MACE-MPA-0 calculations performed in MACE 0.3.16 provide the distance to the site's neighbours and change in volume per atom of the 19 point defects in crystals that contain antimony collected here.

| crystal | crystal structure | defect | mean distance to neighbours (Å) | change in volume (%) |
|---|---|---|---|---|
| Hf3Sb | P6_3/mmc | Ga-doped, cell of 24 atoms | 3.0734 | −0.981 |
| Nb3Sb | P4_2/mmc | 12.5% Pb, −2.4% biaxial strain in the (001) plane | 2.9516 | 0.184 |
| Al6SbAs5 | P3m1 | Si-doped, cell of 48 atoms | 2.4427 | −0.748 |
| Bi3SbSe3 | P2_1/m | Ge-doped, cell of 28 atoms | 2.8262 | 5.617 |
| Sr2ZnSb2 | Ibam | Te-doped, cell of 30 atoms | 2.9465 | 0.324 |
| Ga3SbAsP | Imm2 | 16.7% Pb | 2.8089 | 6.760 |
| Al5Sb2P3 | I-4m2 | 10% Zn | 2.4400 | 0.260 |
| Na3SbSeS3 | R3m | Sn-doped, cell of 32 atoms | 2.4617 | 0.948 |
| AlSb | wurtzite | 12.5% Ge | 2.7259 | 0.100 |
| BaPtSb | P-6m2 | Fe-doped, cell of 24 atoms | 2.6313 | −0.103 |
| Ga2In2SbAs3 | R3m | Hg-doped, cell of 32 atoms | 2.6778 | 1.194 |
| AlInSbAs | P3m1 | Te-doped, cell of 36 atoms | 2.8306 | 0.035 |
| In3SbAs2 | I-4m2 | Si-doped, cell of 30 atoms | 2.5794 | −1.977 |
| Bi7Sb | R3m | 7.14% Ge | 2.8856 | −2.669 |
| Ga7Sb3As4 | R3 | N-doped, cell of 28 atoms | 2.0726 | −4.716 |
| Ag6SnSb | Pmm2 | In-doped, cell of 32 atoms | 3.0109 | −0.315 |
| Al4SbP3 | P-43m | Si-doped, cell of 32 atoms | 2.3826 | −1.162 |
| Ga2SbAs | P-4m2 | Al-doped, cell of 32 atoms | 2.5783 | −0.103 |
| Ga2SbP | P3m1 | Sn-doped, cell of 36 atoms | 2.6139 | −0.099 |

- Among these crystals, Ga3SbAsP with 16.7% Pb has the largest change in volume per atom (6.760 %) and N-doped Ga7Sb3As4 the smallest change in volume per atom (−4.716 %).
- Distance to the site's neighbours and change in volume per atom do not appear to be related in any clear way here.
- Although the distance to the site's neighbours of Ga3SbAsP with 16.7% Pb, 2.8089 Å, is almost equal to that of Te-doped AlInSbAs, 2.8306 Å, their changes in volume per atom differ clearly, at 6.760 % and 0.035 %.